# The minimum direct gap and effective electron mass of crystals of four elements

Below, the minimum direct gap and effective electron mass of 6 crystals of four elements are shown. These values were obtained from WC calculations in Quantum ESPRESSO. For the structures, an earlier relaxation with r2SCAN was used.

```
crystal            minimum direct gap (eV)  electron mass (mₑ)
SrAlSnH (P3m1)                        1.22                0.22
BeAg2GeS4 (I-4)                       1.39                0.19
HgSn2C3N6 (C2/m)                      1.66                0.54
LaYMgO4 (I4mm)                        2.77                0.53
YInSi2O7 (C2)                         3.62                0.47
Na3SeO4F (I4/mcm)                     3.74                0.58
```

The effective electron mass ranges from 0.19 mₑ for BeAg2GeS4 to 0.58 mₑ for Na3SeO4F. When the crystals are compared, a larger minimum direct gap is usually matched by a larger effective electron mass. YInSi2O7 is an exception. Its minimum direct gap is larger than that of HgSn2C3N6 (3.62 eV against 1.66 eV). Yet its effective electron mass, 0.47 mₑ, is smaller than that of HgSn2C3N6, 0.54 mₑ. Of these crystals, 3 contain oxygen. Their mean effective electron mass is 0.53 mₑ. For the others, it is 0.32 mₑ.